For 8 crystals of space group I-4 I ran PBEsol calculations in VASP 6.6.1. The table shows the resulting volume per atom and minimum direct gap. The mean atomic mass isn't a calculated result. It follows directly from the formula.

```
crystal    volume per atom (Å³)  mean atomic mass (u)  minimum direct gap (eV)
AlAsO4                     16.5                    28                    4.381
AlSbO4                     19.1                    35                    3.153
AlBiO4                     19.5                    50                    1.991
MgCdSn2P4                  24.9                    62                    0.866
YHf2TaO8                   11.3                    63                    3.937
Al5Sb4As                   27.9                    70                    1.456
TiHg2Se4                   26.6                   109                    1.073
Hg2GeSe4                   26.1                   113                    0.316
```

Crystals with a larger volume per atom mostly have a smaller minimum direct gap, though not in every case. One case that doesn't fit is Al5Sb4As compared with MgCdSn2P4. The volume per atom of Al5Sb4As is 27.9 Å³ and that of MgCdSn2P4 is 24.9 Å³, but the minimum direct gap of Al5Sb4As (1.456 eV) is larger than the 0.866 eV of MgCdSn2P4.